### Films with (100) faces that contain antimony, calculated work function, density of states near the Fermi level, mean nearest-neighbour distance and surface energy

7 films with (100) faces that contain antimony. Columns: work function, density of states near the Fermi level, mean nearest-neighbour distance and surface energy. Values calculated with r2SCAN, run in VASP.

| crystal | crystal structure | film | work function (eV) | DOS within 0.2 eV of the Fermi level (states/eV per atom) | mean nearest-neighbour distance (Å) | surface energy (J/m²) |
|---|---|---|---|---|---|---|
| KNi2Sb2P2(100) | Immm | 15.7 Å | 3.86 | 0.459 | 2.4391 | 0.85 |
| SrCu2Sb2(100) | P4/nmm | 9.1 Å | 4.08 | 0.420 | 2.7306 | 0.65 |
| LaPd2Sb2(100) | P4/nmm | 9.3 Å | 4.20 | 0.515 | 2.7318 | 0.79 |
| ThSb2(100) | P4/nmm | 8.7 Å | 4.92 | 0.607 | 3.1082 | 1.05 |
| GaSb(100) | I-4m2 | 10.9 Å | 4.53 | 0.333 | 2.8831 | 0.32 |
| La2Sb(100) | I4/mmm | 4.6 Å | 2.73 | 1.765 | 3.2283 | 0.85 |
| Mg2Cu2SnSb(100) | Pmn2_1 | 6.5 Å | 4.20 | 0.477 | 2.6067 | 0.98 |

Of all entries, La2Sb(100) has the highest density of states near the Fermi level and GaSb(100) the lowest (1.765 states/eV per atom and 0.333 states/eV per atom). Where the density of states near the Fermi level is higher, the surface energy is mostly higher too. Counterexample: density of states near the Fermi level of LaPd2Sb2(100) is higher than that of KNi2Sb2P2(100) (0.515 states/eV per atom, 0.459 states/eV per atom), yet the surface energy of LaPd2Sb2(100) is lower (0.79 J/m², 0.85 J/m²).